**Calculated maximum atomic spin moment and maximum atomic orbital moment, gold-doped crystals**

I computed maximum atomic spin moment and maximum atomic orbital moment for 8 gold-doped crystals with PBEsol+SOC, using VASP 6.6.1. The results are in the table. All structures had been relaxed with r2SCAN first.

<table>
<tr><th>crystal</th><th>crystal structure</th><th>defect</th><th>max. spin moment of an atom (μB)</th><th>max. orbital moment of an atom (μB)</th></tr>
<tr><td>Al2O3</td><td>R-3c</td><td>Au-doped, cell of 40 atoms</td><td>0.850</td><td>0.277</td></tr>
<tr><td>ZnSiO3</td><td>R-3</td><td>Au-doped, cell of 40 atoms</td><td>0.482</td><td>0.214</td></tr>
<tr><td>MgCN2</td><td>P6_3/mmc</td><td>Au-doped, cell of 72 atoms</td><td>0.377</td><td>0.148</td></tr>
<tr><td>GaN</td><td>zinc blende</td><td>Au-doped, cell of 32 atoms</td><td>0.503</td><td>0.177</td></tr>
<tr><td>CoSi</td><td>P2_13</td><td>Au-doped, cell of 32 atoms</td><td>0.106</td><td>0.003</td></tr>
<tr><td>TiO2</td><td>I4_1/amd</td><td>Au-doped, cell of 30 atoms</td><td>0.366</td><td>0.222</td></tr>
<tr><td>MgO</td><td>rock salt</td><td>Au-doped, cell of 32 atoms</td><td>0.491</td><td>0.310</td></tr>
<tr><td>FeNi3</td><td>Cu3Au type</td><td>Au-doped, cell of 32 atoms</td><td>2.886</td><td>0.056</td></tr>
</table>

The maximum atomic spin moment and the maximum atomic orbital moment show no clear connection here. Au-doped MgO has the largest maximum atomic orbital moment in the table, 0.310 μB. Au-doped CoSi has the smallest, 0.003 μB. Crystals that contain oxygen (4 of them) show a mean maximum atomic orbital moment of 0.256 μB. The others show 0.096 μB.